Here we give the bulk modulus, shear modulus and density of 15 crystals of 5 elements. The values come from MACE-MPA-0 calculations in MACE 0.3.16.

| crystal | structure | bulk modulus (GPa) | shear modulus (GPa) | density (g/cm³) |
|---|---|---|---|---|
| FeCoNi2Pd2Pt2 | Pmmm | 198.34 | 84.5 | 12.8 |
| Mn2Fe2CoNiPt2 | Pm | 139.09 | 67.4 | 11.6 |
| Co2PdPtSi3Ge | Pm | 168.84 | 72.4 | 8.7 |
| Zr2HfMoC2N2 | Cm | 201.70 | 97.2 | 8.6 |
| SrSiGePbO6 | Pmmm | 161.35 | 101.8 | 7.4 |
| BaTiSnPbO6 | Imm2 | 61.23 | 34.2 | 6.6 |
| Ba4TiNbSn2O12 | I4/mmm | 129.37 | 85.9 | 6.5 |
| Zn2Cd2Ge3SnO12 | R3 | 84.65 | 32.1 | 6.4 |
| Li4Hg2SiGeO8 | Pm | 72.08 | 34.8 | 5.6 |
| Sr4Ti2NbSnO12 | I4/mmm | 160.19 | 92.9 | 5.4 |
| CdSiGeSnO7 | P1 | 134.44 | 53.3 | 5.2 |
| Sr2ScMnO5F | Pmmm | 121.74 | 83.9 | 4.8 |
| Al2Ga2Sb2PN | P2 | 63.49 | 18.9 | 4.6 |
| Mg4SiGe2SnN8 | P1 | 145.05 | 77.3 | 4.2 |
| Li2TaVGa2S8 | C2/m | 57.25 | 18.6 | 3.9 |

The table shows a trend. When the shear modulus is higher, the bulk modulus is mostly higher too. Among the departures from this tendency is Ba4TiNbSn2O12. Its shear modulus of 85.9 GPa exceeds the 72.4 GPa of Co2PdPtSi3Ge, whereas its bulk modulus (129.37 GPa) is lower than the 168.84 GPa found for Co2PdPtSi3Ge.

Compare FeCoNi2Pd2Pt2 with Sr2ScMnO5F. Their shear modulus is close, 84.5 GPa and 83.9 GPa. But the bulk modulus is 198.34 GPa for FeCoNi2Pd2Pt2 and 121.74 GPa for Sr2ScMnO5F. The mean shear modulus is 92.9 GPa for the 3 crystals that contain strontium, and 56.4 GPa for the rest.

The calculations say nothing about whether each crystal can be made. Some of them exist only on paper.